**Calculated band gaps of crystals that contain bismuth**

The band gaps of 11 crystals that contain bismuth were obtained from PBEsol0 calculations performed with VASP 6.6.1 and are collected in the table. Prior to these calculations, the structures were relaxed with PBEsol. Unlike the other quantities, the mean atomic mass follows from the composition alone and was not obtained from the calculations.

```json
[
  {"crystal": "VCdBiO6", "structure": "P-1", "mean atomic mass (u)": 52.04, "band gap (eV)": 2.878},
  {"crystal": "AlBi3O6", "structure": "R3", "mean atomic mass (u)": 74.99, "band gap (eV)": 3.937},
  {"crystal": "TaBiO4", "structure": "I4_1/a", "mean atomic mass (u)": 75.65, "band gap (eV)": 5.110},
  {"crystal": "NbBiO4", "structure": "Pmn2_1", "mean atomic mass (u)": 60.98, "band gap (eV)": 3.849},
  {"crystal": "Na6BiP", "structure": "P-6m2", "mean atomic mass (u)": 47.24, "band gap (eV)": 0.979},
  {"crystal": "Bi2SeO2", "structure": "I4/mmm", "mean atomic mass (u)": 105.79, "band gap (eV)": 1.756},
  {"crystal": "Y2ScBiO6", "structure": "R3", "mean atomic mass (u)": 52.77, "band gap (eV)": 4.872},
  {"crystal": "GaIn2BiO6", "structure": "R3", "mean atomic mass (u)": 60.43, "band gap (eV)": 3.524},
  {"crystal": "Bi4TeSeO4", "structure": "Cmmm", "mean atomic mass (u)": 110.65, "band gap (eV)": 1.287},
  {"crystal": "TaBiO4", "structure": "Cmmm", "mean atomic mass (u)": 75.65, "band gap (eV)": 3.497},
  {"crystal": "TaBiO4", "structure": "I4_1/amd", "mean atomic mass (u)": 75.65, "band gap (eV)": 4.603}
]
```

The extremes of the band gap are given by TaBiO4 (I4_1/a) with 5.110 eV at the upper end and by Na6BiP with 0.979 eV at the lower end. No clear relation between the band gap and the mean atomic mass is apparent in this table.